Numerical experiment: band gap and formation energy of crystals of space group R-3m that contain oxygen

In this experiment 13 crystals of space group R-3m that contain oxygen were calculated with PBEsol in the unnamed code, and their band gap and formation energy are set out below.

| crystal | band gap (eV) | formation energy (eV/atom) |
|---|---|---|
| LiAgO2 | 0.0 | -0.625 |
| Zn2Cd3O5 | 0.0 | -1.149 |
| Zn2Sn3O5 | 0.0 | -0.966 |
| GeSnO2 | 0.0 | -0.774 |
| BaPbO2 | 0.0 | -1.493 |
| Ga2CO | 0.0 | -0.210 |
| PdRhO2 | 0.0 | -0.604 |
| Zn2Cu3O5 | 0.0 | -0.769 |
| SrPd4O8 | 0.0 | -0.803 |
| Ti4C3O | 0.0 | -1.407 |
| HfTi3O8 | 1.4 | -3.019 |
| BaHgO2 | 2.5 | -1.685 |
| Mg3ZnO4 | 3.3 | -2.417 |

The formation energy and the band gap broadly run against each other: crystals whose formation energy is higher mostly have a smaller band gap. BaHgO2 and HfTi3O8 do not fit the pattern. With -1.685 eV/atom, BaHgO2 has a higher formation energy than HfTi3O8 with -3.019 eV/atom, yet the band gap of BaHgO2 (2.5 eV) is larger than that of HfTi3O8 (1.4 eV). Ga2CO shows the highest formation energy in the table (-0.210 eV/atom), HfTi3O8 the lowest (-3.019 eV/atom). Band gaps obtained with PBEsol tend to be smaller than the measured gaps.